### Crystals of three elements: band gaps

For 12 crystals of three elements, the band gaps given here were computed with DD-RSH-CAM, using the unnamed code. Structural relaxation was done separately, with HSE06, prior to the calculations reported here. No calculation lies behind the mean atomic mass, which is determined by the composition given in the formula.

| crystal | structure | mean atomic mass (u) | band gap (eV) |
|---|---|---|---|
| CdPbS2 | C2/m | 95.93 | 1.3 |
| CdGeP2 | I-42d | 61.75 | 1.6 |
| GaCuSe2 | I-42d | 72.80 | 1.8 |
| Ge3Se5O | P1 | 69.86 | 2.2 |
| InCuO2 | R-3m | 52.59 | 2.5 |
| Ge3Se4O2 | P1 | 62.86 | 2.6 |
| KNbO3 | R3m | 36.00 | 5.0 |
| ZrSnO4 | C2/m | 45.66 | 6.7 |
| LaGaO3 | R-3c | 51.33 | 6.7 |
| YGaO3 | R-3c | 41.33 | 7.2 |
| CaReF6 | R-3m | 42.53 | 7.6 |
| BaReF6 | R-3m | 54.69 | 7.7 |

Of the crystals in the table, BaReF6 has the largest band gap, at 7.7 eV, and CdPbS2 has the smallest, at 1.3 eV. The band gap and the mean atomic mass largely move against each other, and a lower mean atomic mass is found mostly among the crystals whose band gap is larger. Among the crystals that break the pattern are BaReF6 and KNbO3, where a larger band gap for BaReF6 (7.7 eV against 5.0 eV) goes with a higher mean atomic mass (54.69 u against 36.00 u). Taking only the 3 crystals that contain germanium, the band gap averages 2.1 eV, whereas the others average 5.2 eV.